Overview of crystals that contain manganese with calculated formation energy and maximum atomic spin moment

The values in this table come from PBE+U calculations in VASP 6.6.1 and cover the formation energy and maximum atomic spin moment of 12 crystals that contain manganese.

| crystal | formation energy (eV/atom) | max. spin moment of an atom (μB) |
|---|---|---|
| Mn2SnPb2O8 (C2) | -1.481 | 2.08 |
| Na3MnPtO4 (Cmcm) | -1.611 | 3.77 |
| Rb3Mn8O17 (Cm) | -1.822 | 3.50 |
| Mn2CdO4 (Fddd) | -1.870 | 3.87 |
| Mn2BeGeO4 (C222_1) | -1.958 | 4.51 |
| CaMn4Cr3O12 (Im-3) | -2.106 | 3.83 |
| K2MnGe2O6 (C222_1) | -2.156 | 4.58 |
| Mn2NiO2F5 (P-1) | -2.249 | 3.89 |
| MgMnBO4 (Ccc2) | -2.555 | 3.84 |
| NaTiMnO4 (Pnma) | -2.650 | 3.84 |
| Rb3Mn2ZnF9 (P6_3/mmc) | -2.940 | 4.66 |
| RbKMnF4 (P4/mmm) | -3.004 | 4.66 |

A higher formation energy tends to go with a smaller maximum atomic spin moment in this table. Counter to this tendency, the maximum atomic spin moment of Mn2BeGeO4 (4.51 μB) is larger than that of MgMnBO4 (3.84 μB), even though the formation energy of Mn2BeGeO4 is higher (-1.958 eV/atom vs -2.555 eV/atom). The 3 crystals that contain fluorine have a mean maximum atomic spin moment of 4.40 μB, the others a mean of 3.76 μB.